# Maximum zone-centre phonon frequency without LO shift, band gap and mean nearest-neighbour distance of crystals that contain bromine from calculation

Collected here are the maximum zone-centre phonon frequency without LO shift, band gap and mean nearest-neighbour distance of 15 crystals that contain bromine. None of the values is taken from experiment, since each was obtained in a PBE calculation with GPAW 26.7.0.

| crystal | structure | max. phonon at Γ, no LO shift (cm⁻¹) | band gap (eV) | mean nearest-neighbour distance (Å) |
|---|---|---|---|---|
| Rb3I2Br | P-3m1 | 92.62 | 3.7 | 3.641 |
| Ag4Br3Cl | Pm-3m | 126.07 | 0.6 | 2.895 |
| Rb2SnI3Br3 | Fmm2 | 192.31 | 0.5 | 3.038 |
| CrCuAsBr | R3m | 292.17 | 0.5 | 2.418 |
| KAgBr2 | P-3m1 | 137.86 | 2.2 | 3.050 |
| RbBr | CsCl type | 62.25 | 3.9 | 3.635 |
| Rb2Na2PBr | P4mm | 231.12 | 0.2 | 3.116 |
| Li4BrCl3 | Cmmm | 396.37 | 5.4 | 2.597 |
| Li3BrCl2 | P-6m2 | 401.11 | 4.6 | 2.628 |
| Li4Br3Cl | Pm-3m | 205.88 | 5.2 | 2.715 |
| K2BrCl | R-3m | 142.28 | 4.5 | 3.235 |
| NaCaLaBr6 | P312 | 164.57 | 3.6 | 2.959 |
| CuBr | wurtzite | 163.48 | 0.4 | 2.484 |
| NaBiBr2F2 | P4mm | 281.59 | 1.5 | 2.671 |
| NaAuBr3 | C2/m | 223.54 | 0.4 | 2.586 |

No evident connection between the mean nearest-neighbour distance and the band gap can be read from the table. Li3BrCl2 and NaAuBr3 have nearly the same mean nearest-neighbour distance, 2.628 Å and 2.586 Å, but clearly different values of band gap, namely 4.6 eV and 0.4 eV. The calculated band gap reaches its largest value for Li4BrCl3, namely 5.4 eV, and its smallest for Rb2Na2PBr, namely 0.2 eV. Measured band gaps are usually larger than those calculated with PBE.